**Elastic constant C33, longitudinal speed of sound and estimated Vickers hardness for crystals of space group I-4 that contain arsenic**

The table lists elastic constant C33, longitudinal speed of sound and estimated Vickers hardness for 9 crystals of space group I-4 that contain arsenic, calculated with GFN1-xTB in tblite.

| crystal | C33 (GPa) | longitudinal speed of sound (km/s) | estimated Vickers hardness (GPa) |
|---|---|---|---|
| Al4GaAsP4 | 102.47 | 6.39 | 6 |
| Al4As2PN | 97.85 | 5.99 | 5 |
| Al4GaAs4P | 93.27 | 5.27 | 5 |
| Al4GaAs5 | 88.83 | 4.97 | 4 |
| Ga5As4P | 86.76 | 4.56 | 5 |
| Ga4InAs4P | 90.38 | 4.48 | 4 |
| Ga4InAs5 | 85.98 | 4.26 | 4 |
| In4As2PN | 74.60 | 3.88 | 3 |
| In5As4P | 69.48 | 3.76 | 2 |

Al4GaAsP4 has the highest elastic constant C33 in the table, 102.47 GPa, and In5As4P the lowest, 69.48 GPa. The longitudinal speed of sound and the elastic constant C33 tend to rise together: a higher longitudinal speed of sound mostly comes with a higher elastic constant C33. Compare Al4GaAs5 and Ga4InAs4P: the longitudinal speed of sound is higher for Al4GaAs5 (4.97 km/s, against 4.48 km/s), but the elastic constant C33 is lower (88.83 GPa, against 90.38 GPa). 4 crystals here contain aluminium. Their elastic constant C33 averages 95.60 GPa, against 81.44 GPa for the others.